This table holds calculated surface energy and density of states near the Fermi level for 9 films with (010) faces. The method is PBE, and the program is VASP 6.6.1.

```
crystal	crystal structure	film	surface energy (J/m²)	DOS within 0.2 eV of the Fermi level (states/eV per atom)
FeHSe2(010)	Pnnm	8.9 Å	0.28	0.766
GaPd2(010)	Pnma	8.2 Å	1.34	0.470
Ta2NbC3(010)	Immm	6.7 Å	1.50	0.371
TiTaSi4(010)	P2_1/m	5.4 Å	1.51	0.508
Nb2CS(010)	Imm2	4.8 Å	2.27	0.692
RhRu3(010)	Pmmn	4.3 Å	2.45	1.742
TaWMo(010)	Cmmm	6.8 Å	3.10	1.097
Ta2VCN2(010)	Amm2	4.5 Å	3.16	0.831
FeCoB2(010)	Amm2	4.3 Å	3.18	0.901
```

The density of states near the Fermi level ranges from 0.371 states/eV per atom for Ta2NbC3(010) up to 1.742 states/eV per atom for RhRu3(010). Crystals with a higher surface energy mostly have a higher density of states near the Fermi level too. Compare Ta2NbC3(010) and FeHSe2(010). The surface energy of Ta2NbC3(010) is higher, 1.50 J/m² against 0.28 J/m², but its density of states near the Fermi level is lower: 0.371 states/eV per atom against 0.766 states/eV per atom.